Computed band gap, electron affinity and ionisation energy of films that contain indium

For 12 films that contain indium, the table gives the band gap, electron affinity and ionisation energy that Quantum ESPRESSO yields at the PBE level.

\begin{tabular}{lrrrrr}
\hline
crystal & crystal structure & film & band gap (eV) & electron affinity (eV) & ionisation energy (eV) \\
\hline
Al5In2N7(0001) & – & 15 Å, In at the surface & 0.353 & 2.2 & 2.589 \\
Sc4InN5(100) & I4/m & 3.6 Å & 0.911 & 3.0 & 3.900 \\
In2SbP(110) & – & 8 Å, Sb at the surface & 0.629 & 3.6 & 4.278 \\
GaIn3Sb4(010) & Cm & 6.9 Å & 0.271 & 4.3 & 4.607 \\
InAlSb2(11-20) & R3m & 6.8 Å & 0.189 & 4.6 & 4.775 \\
Ga2In3As4P(11-20) & R3m & 8.4 Å & 0.967 & 4.0 & 4.987 \\
AlIn4As2P3(11-20) & R3m & 8.4 Å & 1.205 & 4.0 & 5.201 \\
In5SbAsP3(11-20) & R3m & 4.3 Å & 1.581 & 3.6 & 5.202 \\
GaInN2(010) & Cm & 5.1 Å & 0.591 & 4.7 & 5.319 \\
AlGaInN3(100) & – & 10 Å, Ga at the surface & 1.026 & 4.5 & 5.533 \\
AlInSe3(10-10) & R32 & 5.9 Å & 1.193 & 4.4 & 5.601 \\
AlInCdO4(11-20) & R3m & 5.0 Å & 0.890 & 4.7 & 5.605 \\
\hline
\end{tabular}

The ionisation energy ranges from 2.589 eV for Al5In2N7(0001) to 5.605 eV for AlInCdO4(11-20). Crystals with a higher ionisation energy mostly have a larger electron affinity as well. One exception involves In5SbAsP3(11-20) and GaIn3Sb4(010). The ionisation energy of In5SbAsP3(11-20) is higher (5.202 eV against 4.607 eV), but its electron affinity is smaller (3.6 eV against 4.3 eV).